## Volume per atom, net spin moment per atom outside the frozen 4f shells and formation energy of crystals of space group Imm2 that contain cobalt

The table lists volume per atom, net spin moment per atom outside the frozen 4f shells and formation energy for 11 crystals of space group Imm2 that contain cobalt, calculated with PBE in VASP. The mean atomic mass column comes from the chemical formula, not from the calculations.

| crystal | volume per atom (Å³) | mean atomic mass (u) | net moment per atom, without frozen 4f (μB) | formation energy (eV/atom) |
|---|---|---|---|---|
| HoTiCo11 | 12.4 | 66.2 | 1.2 | -0.141 |
| NaSmCo6Sn4 | 17.8 | 83.5 | 0.0 | 0.030 |
| SmTiFe5Co6 | 12.9 | 63.9 | 1.4 | -0.108 |
| HoTiFe8Co3 | 12.8 | 64.3 | 1.5 | -0.108 |
| LaHoCo10 | 14.1 | 74.4 | 1.2 | -0.070 |
| SmV2Fe5Co5 | 12.7 | 63.5 | 1.0 | -0.066 |
| ErTiFe8Co3 | 12.8 | 64.5 | 1.5 | -0.111 |
| DyV2Fe5Co5 | 12.6 | 64.5 | 1.0 | -0.092 |
| DyTiFe5Co6 | 12.7 | 64.9 | 1.4 | -0.133 |
| DyTiCo11 | 12.4 | 66.0 | 1.2 | -0.138 |
| SmTiCo11 | 12.6 | 65.1 | 1.2 | -0.113 |

Volume per atom and formation energy tend to rise together: where volume per atom is larger, formation energy is usually higher. The tendency does not hold for SmTiFe5Co6 and SmV2Fe5Co5. Despite a larger volume per atom (12.9 Å³ against 12.7 Å³), SmTiFe5Co6 has a lower formation energy, -0.108 eV/atom against -0.066 eV/atom.